# Ionisation energy, band gap and electron affinity of films that contain oxygen

Each row is one of 15 films that contain oxygen, and the columns give its ionisation energy, band gap and electron affinity as calculated with WC using GPAW. The structures used here come from an earlier relaxation with PBEsol, a different method.

| crystal | crystal structure | film | ionisation energy (eV) | band gap (eV) | electron affinity (eV) |
|---|---|---|---|---|---|
| Ga2O3(100) | C2/m | 11.9 Å | 7.246 | 2.11 | 5.13 |
| LiGaO2(11-20) | R-3m | 7.3 Å | 5.845 | 2.47 | 3.38 |
| Y6Sc3Al3Se4O14(11-20) | – | 8 Å, Se at the surface | 6.739 | 2.50 | 4.24 |
| Ti3S2O4(001) | – | 7 Å, S at the surface | 6.897 | 0.98 | 5.92 |
| HfTiO4(100) | Pmma | 3.9 Å | 7.168 | 2.68 | 4.49 |
| HfO2(100) | – | 12 Å, O at the surface | 7.782 | 3.85 | 3.94 |
| Hf5S2O8(100) | – | 12 Å, S at the surface | 6.558 | 1.38 | 5.18 |
| Si6SeO11(10-11) | – | 14 Å, Se at the surface | 5.743 | 1.26 | 4.48 |
| AlGaO3(11-20) | R3c | 7.3 Å | 7.096 | 2.27 | 4.82 |
| GeSnO4(010) | Cmmm | 6.6 Å | 7.607 | 1.28 | 6.33 |
| ZrO2(110) | – | 7 Å, Zr at the surface | 5.944 | 3.05 | 2.89 |
| TiO2(001) | – | 7 Å, O at the surface | 6.261 | 1.44 | 4.83 |
| KBrO3(11-20) | R3m | 11.8 Å | 6.521 | 4.00 | 2.52 |
| SiO2(100) | rutile | 4.2 Å | 8.759 | 4.73 | 4.03 |
| Si6SO11(10-11) | – | 14 Å, S at the surface | 6.166 | 1.14 | 5.03 |

Compare the electron affinity and band gap columns: a larger electron affinity tends to go with a smaller band gap. Si6SeO11(10-11) and Ga2O3(100) break the rule: Ga2O3(100) has a larger electron affinity (5.13 eV against 4.48 eV) and still a larger band gap (2.11 eV against 1.26 eV). The band gap ranges from 0.98 eV for Ti3S2O4(001) up to 4.73 eV for SiO2(100). Averaged over the 3 crystals that contain sulfur, the band gap is 1.17 eV. The remaining crystals average 2.64 eV.